### Table of band gap, mean nearest-neighbour distance and effective hole mass for crystals that contain gallium

For each of 8 crystals that contain gallium, the file records the band gap, mean nearest-neighbour distance and effective hole mass as calculated with mBEEF using VASP.

```
crystal    structure  band gap (eV)  mean nearest-neighbour distance (Å)  hole mass (mₑ)
Ga2GeSe        I-42d          0.689                                 2.46             0.2
Ga2GeS         I-42d          1.068                                 2.42             0.2
Al2GaSbP2       Imm2          1.241                                 2.43             0.3
GaAg2BSe4        I-4          1.324                                 2.27             0.8
GaAgSnS4         I-4          1.850                                 2.35             2.0
GaAg2BS4         I-4          2.185                                 2.14             0.9
LiGaSnS4         I-4          2.820                                 2.32             0.8
NaGaSnS4         I-4          2.953                                 2.37             1.0
```

Averaged over the 3 entries that contain tin, the effective hole mass is 1.3 mₑ, compared with 0.5 mₑ for the rest. In most cases, the entries with a larger effective hole mass are also those with a larger band gap. The trend does not hold for GaAgSnS4 and LiGaSnS4. Although GaAgSnS4 has the larger effective hole mass of the two (2.0 mₑ versus 0.8 mₑ), its band gap of 1.850 eV is smaller than that of LiGaSnS4 (2.820 eV).